## Data for crystals of space group R3: calculated effective electron mass, band gap and mean nearest-neighbour distance

Listed here are 16 crystals of space group R3 with their effective electron mass, band gap and mean nearest-neighbour distance. These are calculated values, obtained with PBE in CP2K 2026.2, not measurements. The mean atomic mass is given from the formula of each crystal. No calculation of the structure enters it.

```
crystal      mean atomic mass (u)  electron mass (mₑ)  band gap (eV)  mean nearest-neighbour distance (Å)
TaNbCu2O6                   49.69                0.68          0.580                               1.9760
ScAlGaInSe6                 73.03                0.12          0.770                               2.6047
InFeBi2O6                   68.46                2.11          1.058                               2.1197
AlInGeSnO6                  42.91                1.13          1.237                               1.9911
NaTa2AgO6                   58.88                0.47          2.081                               2.0778
AlInO3                      37.96                0.26          2.289                               1.9717
YScAlBiO6                   46.58                1.36          2.490                               2.0542
LiNb2AgO6                   39.66                2.05          2.495                               1.9829
LuAlBi2O6                   71.59                1.08          2.629                               2.0230
Ti2ZnCdO6                   36.95                2.45          3.067                               1.9381
Y2ScBiO6                    52.77                3.00          3.127                               2.1935
Li2NbPO6                    23.38                1.73          3.165                               1.8262
YScAlInO6                   37.17                0.46          3.578                               2.0259
LaLuYScO6                   54.37                0.57          4.021                               2.1829
Sc3GaO6                     30.06                1.70          4.241                               2.0285
Mg2HfSiO6                   35.12                0.49          4.840                               1.8966
```

The largest mean nearest-neighbour distance in the table belongs to ScAlGaInSe6 (2.6047 Å). The smallest mean nearest-neighbour distance belongs to Li2NbPO6 (1.8262 Å). As a rule, crystals with a larger mean nearest-neighbour distance also have a higher mean atomic mass, though the tendency is not strict. Compare Sc3GaO6 with TaNbCu2O6: the mean nearest-neighbour distance of Sc3GaO6 is larger (2.0285 Å against 1.9760 Å), while its mean atomic mass is lower (30.06 u against 49.69 u). This runs against the tendency. The calculations say nothing about whether each of these crystals can actually be made, and some of them exist only on paper.